**Calculated maximum shift of a host atom, defect formation energy, maximum atomic spin moment and outward shift of the neighbours for point defects in crystals that contain aluminium**

Calculated maximum shift of a host atom, defect formation energy, maximum atomic spin moment and outward shift of the neighbours for 18 point defects in crystals that contain aluminium (r2SCAN, VASP 6.6.1).

| crystal | crystal structure | defect | max. shift of a host atom (Å) | defect formation energy (eV) | max. spin moment of an atom (μB) | mean outward shift of neighbours (Å) |
|---|---|---|---|---|---|---|
| Mg2AlIN2 | I-4m2 | N vacancy, cell of 29 atoms | 0.213 | 3.97 | 0.104 | 0.07 |
| Al2InN3 | Cmc2_1 | Al vacancy (site 1 of 2), cell of 23 atoms | 0.269 | 8.97 | 0.536 | 0.24 |
| Al2AsP | R3m | P vacancy, cell of 27 atoms | 0.514 | 4.88 | 0.063 | -0.15 |
| LaYAl2O6 | Imm2 | Al vacancy, cell of 39 atoms | 0.234 | 13.15 | 0.471 | 0.12 |
| Y3AlN4 | P-43m | Al vacancy, cell of 31 atoms | 1.155 | 7.03 | 0.154 | 1.15 |
| AlBAs2 | I2_12_12_1 | As vacancy (site 3 of 3), cell of 31 atoms | 0.549 | 3.10 | 0.187 | 0.45 |
| LaAlO3 | I4/mcm | Al vacancy, cell of 39 atoms | 0.165 | 13.29 | 0.222 | 0.12 |
| AlGaInN3 | P3m1 | Al vacancy, cell of 23 atoms | 0.296 | 8.25 | 0.593 | 0.29 |
| TaAlO4 | C2/m | Al vacancy, cell of 35 atoms | 0.437 | 13.75 | 0.695 | 0.15 |
| Al4BAs5 | R3m | As vacancy (site 3 of 5), cell of 29 atoms | 0.465 | 4.05 | 0.050 | -0.31 |
| GaAlN2 | P3m1 | Al vacancy (site 1 of 2), cell of 31 atoms | 0.227 | 8.99 | 0.542 | 0.22 |
| Y2ScAlO6 | R-3 | Sc vacancy, cell of 39 atoms | 0.404 | 13.78 | 0.319 | 0.13 |
| AlGa2InO6 | R3 | In vacancy, cell of 39 atoms | 0.345 | 8.41 | 0.580 | 0.10 |
| ScAlN2 | P4/mmm | Al vacancy, cell of 31 atoms | 0.251 | 6.62 | 0.085 | 0.23 |
| Al4SbAs2P | Pm | P vacancy, cell of 31 atoms | 0.504 | 4.70 | 0.091 | -0.16 |
| Al4Sb2AsP | R3m | Sb-on-Al antisite (next to 1 As and 3 P), cell of 32 atoms | 0.285 | 2.34 | 0.013 | 0.20 |
| ScAl3Ga4N8 | Pm | N vacancy (site 1 of 8), cell of 31 atoms | 0.133 | 3.31 | 0.124 | -0.11 |
| Mg3Al2O6 | R3m | Mg vacancy (site 2 of 3), cell of 43 atoms | 0.247 | 8.84 | 0.499 | 0.21 |

On the whole, crystals with a higher defect formation energy also have a larger maximum atomic spin moment, though not without exception. The trend fails for the Al vacancy in LaAlO3 and the Al vacancy in AlGaInN3. Although the defect formation energy of the Al vacancy in LaAlO3 is higher (13.29 eV, against 8.25 eV), its maximum atomic spin moment is smaller, at 0.222 μB against 0.593 μB. Matching defect formation energy does not mean matching maximum atomic spin moment here. The Al vacancy in TaAlO4 (13.75 eV) has a maximum atomic spin moment of 0.695 μB, the Sc vacancy in Y2ScAlO6 (13.78 eV) one of 0.319 μB.

All defects here are neutral, and their energies are for exchange of atoms with the pure elements.